The table below lists the shear modulus, mean nearest-neighbour distance and density of states near the Fermi level of 15 crystals that contain carbon. All values were calculated with GFN1-xTB in tblite.

| crystal | structure | shear modulus (GPa) | mean nearest-neighbour distance (Å) | DOS within 0.2 eV of the Fermi level (states/eV per atom) |
|---|---|---|---|---|
| SiSnC8 | Cm | 193.0 | 1.6338 | 0.119 |
| Si2SnC5 | P3m1 | 92.3 | 1.7314 | 0.062 |
| SiC | Imm2 | 102.2 | 1.8165 | 0.327 |
| TaSi4C5 | Cm | 85.4 | 1.9407 | 0.366 |
| Ge4PbC3 | P3m1 | 42.4 | 1.9995 | 0.145 |
| Si3GeSnC3 | Pmm2 | 84.8 | 2.0228 | 0.184 |
| NbSi3Ge2C2 | Cm | 38.3 | 2.1009 | 0.803 |
| Si4Ge2PbC3 | I-4m2 | 65.1 | 2.1049 | 0.066 |
| Si2GeC | P-4m2 | 65.8 | 2.1253 | 0.102 |
| TaSi3Ge3C | Cm | 20.5 | 2.1366 | 0.748 |
| Si3Ge2PbC2 | Cmm2 | 47.4 | 2.1417 | 0.257 |
| Ge3C | P6_3mc | 33.3 | 2.1726 | 0.123 |
| Ge3C | R3m | 28.9 | 2.1747 | 0.122 |
| Si6SnC | R3m | 31.3 | 2.1978 | 0.275 |
| Si4Ge3C | P-43m | 46.3 | 2.2021 | 0.124 |

Of the crystals in the table, SiSnC8 had the highest shear modulus, at 193.0 GPa, and TaSi3Ge3C the lowest, at 20.5 GPa. On the whole, the shear modulus decreased as the mean nearest-neighbour distance increased, so that crystals with a larger mean nearest-neighbour distance mostly had a lower shear modulus. A comparison of Si4Ge3C and TaSi3Ge3C gave a contrary result: Si4Ge3C had a larger mean nearest-neighbour distance (2.2021 Å, against 2.1366 Å for TaSi3Ge3C), but its shear modulus was higher (46.3 GPa, against 20.5 GPa).